Crystals that contain zinc: calculated formation energy and mean nearest-neighbour distance

We calculated the formation energy and mean nearest-neighbour distance of 9 crystals that contain zinc with PET-OMat-S in UPET. The results are collected in the table.

| crystal | structure | formation energy (eV/atom) | mean nearest-neighbour distance (Å) |
|---|---|---|---|
| Zr2V3Zn | R-3m | -0.028 | 2.70 |
| ScZn2 | I4_1/amd | -0.251 | 2.75 |
| ErYZnCd | F-43m | -0.326 | 3.17 |
| La2ZnCu2Sn | Pc | -0.390 | 2.68 |
| Cu2ZnSnS4 | I-4 | -0.468 | 2.34 |
| Zn2Cd2TeS3 | P3m1 | -0.574 | 2.48 |
| Zr4ZnAlC2 | P-6m2 | -0.643 | 2.48 |
| Zn5HgS6 | Pm | -0.689 | 2.37 |
| Mg2ZnCdS4 | Pm | -1.064 | 2.43 |

The highest formation energy belongs to Zr2V3Zn (-0.028 eV/atom). The lowest belongs to Mg2ZnCdS4 (-1.064 eV/atom). The mean nearest-neighbour distance and the formation energy tend to rise together: a larger mean nearest-neighbour distance usually comes with a higher formation energy.

ErYZnCd and Zr2V3Zn run against this tendency. The mean nearest-neighbour distance is 3.17 Å for ErYZnCd and 2.70 Å for Zr2V3Zn, but the formation energy of ErYZnCd, -0.326 eV/atom, is lower than that of Zr2V3Zn, -0.028 eV/atom. Zr4ZnAlC2 is also an exception: its mean nearest-neighbour distance is larger than that of Cu2ZnSnS4 (2.48 Å against 2.34 Å), yet its formation energy is lower (-0.643 eV/atom against -0.468 eV/atom). A mean formation energy of -0.699 eV/atom is found for the 4 crystals that contain sulfur, against -0.328 eV/atom for the remaining ones.